Using PBEsol in VASP, we obtained the work function and density of states near the Fermi level of 8 films that contain arsenic. The table shows them. Structural relaxation was done separately, with PBE.

```
crystal	crystal structure	film	work function (eV)	DOS within 0.2 eV of the Fermi level (states/eV per atom)
Ta2AsP(010)	Imm2	8.5 Å	4.766	0.665
GaCoCuAs(010)	Pmn2_1	11.5 Å	4.515	0.619
AgAs2(001)	Pnnm	4.5 Å	4.208	0.548
Ni2AsI(11-20)	P-6m2	7.5 Å	4.692	0.636
Mg2Sn2As3(11-20)	R3m	10.1 Å	4.249	0.158
HfGaNi2As(100)	I4mm	5.7 Å	4.445	0.608
BaNi2As2(110)	C2/m	11.8 Å	4.199	0.607
Sc2AlAs3(001)	Immm	5.7 Å	4.031	0.540
```

The density of states near the Fermi level is highest for Ta2AsP(010), at 0.665 states/eV per atom, and lowest for Mg2Sn2As3(11-20), at 0.158 states/eV per atom. Crystals with a higher density of states near the Fermi level tend to have a larger work function. Compare BaNi2As2(110) with Mg2Sn2As3(11-20). The density of states near the Fermi level of BaNi2As2(110) is higher, at 0.607 states/eV per atom against 0.158 states/eV per atom. But its work function is smaller, at 4.199 eV against 4.249 eV.